VASP 6.6.1 calculations at the PBE+D3(BJ) level provide the maximum atomic spin moment, density of states near the Fermi level and defect formation energy listed here for 12 point defects in crystals that contain selenium.

```json
[
  {"crystal": "VMoSe2S2", "crystal structure": "P3m1", "defect": "H interstitial, cell of 25 atoms", "max. spin moment of an atom (μB)": 0.674, "DOS within 0.4 eV of the Fermi level (states/eV per atom)": 0.238, "defect formation energy (eV)": -0.1},
  {"crystal": "VMoSe3S", "crystal structure": "P3m1", "defect": "Se vacancy (site 3 of 3), cell of 23 atoms", "max. spin moment of an atom (μB)": 0.771, "DOS within 0.4 eV of the Fermi level (states/eV per atom)": 0.365, "defect formation energy (eV)": 3.0},
  {"crystal": "VWSeS3", "crystal structure": "P3m1", "defect": "Se vacancy, cell of 23 atoms", "max. spin moment of an atom (μB)": 0.728, "DOS within 0.4 eV of the Fermi level (states/eV per atom)": 0.370, "defect formation energy (eV)": 2.8},
  {"crystal": "ScVSe2S2", "crystal structure": "P3m1", "defect": "S vacancy (next to 3 Sc), cell of 23 atoms", "max. spin moment of an atom (μB)": 0.859, "DOS within 0.4 eV of the Fermi level (states/eV per atom)": 0.442, "defect formation energy (eV)": 1.5},
  {"crystal": "VWSe2S2", "crystal structure": "P3m1", "defect": "Se-on-W antisite, cell of 24 atoms", "max. spin moment of an atom (μB)": 0.703, "DOS within 0.4 eV of the Fermi level (states/eV per atom)": 0.470, "defect formation energy (eV)": 5.4},
  {"crystal": "TaVSe4", "crystal structure": "P-6m2", "defect": "Ta vacancy, cell of 23 atoms", "max. spin moment of an atom (μB)": 0.845, "DOS within 0.4 eV of the Fermi level (states/eV per atom)": 0.526, "defect formation energy (eV)": 4.0},
  {"crystal": "VSeS", "crystal structure": "P-6m2", "defect": "Se vacancy (site 2 of 2), cell of 35 atoms", "max. spin moment of an atom (μB)": 0.763, "DOS within 0.4 eV of the Fermi level (states/eV per atom)": 0.531, "defect formation energy (eV)": 1.6},
  {"crystal": "V2Te3Se", "crystal structure": "P3m1", "defect": "Se-on-Te antisite (site 2 of 3), cell of 24 atoms", "max. spin moment of an atom (μB)": 0.845, "DOS within 0.4 eV of the Fermi level (states/eV per atom)": 0.561, "defect formation energy (eV)": -0.6},
  {"crystal": "VWSe4", "crystal structure": "P-6m2", "defect": "W vacancy, cell of 23 atoms", "max. spin moment of an atom (μB)": 0.831, "DOS within 0.4 eV of the Fermi level (states/eV per atom)": 0.577, "defect formation energy (eV)": 4.8},
  {"crystal": "VTeSe", "crystal structure": "P-6m2", "defect": "H interstitial, cell of 25 atoms", "max. spin moment of an atom (μB)": 0.768, "DOS within 0.4 eV of the Fermi level (states/eV per atom)": 0.606, "defect formation energy (eV)": -0.6},
  {"crystal": "Nb3VSe8", "crystal structure": "P3m1", "defect": "V-on-Nb antisite (site 3 of 3), cell of 36 atoms", "max. spin moment of an atom (μB)": 1.075, "DOS within 0.4 eV of the Fermi level (states/eV per atom)": 0.618, "defect formation energy (eV)": 0.6},
  {"crystal": "NbVSe4", "crystal structure": "P-6m2", "defect": "Se vacancy (next to 3 V), cell of 23 atoms", "max. spin moment of an atom (μB)": 0.001, "DOS within 0.4 eV of the Fermi level (states/eV per atom)": 0.630, "defect formation energy (eV)": 2.1}
]
```

No clear relation between density of states near the Fermi level and maximum atomic spin moment can be seen in this table. The largest maximum atomic spin moment in the table belongs to the V-on-Nb antisite in Nb3VSe8 (1.075 μB), the smallest to the Se vacancy in NbVSe4 (0.001 μB).

The defects are neutral, and their energies are for atoms exchanged with the pure elements.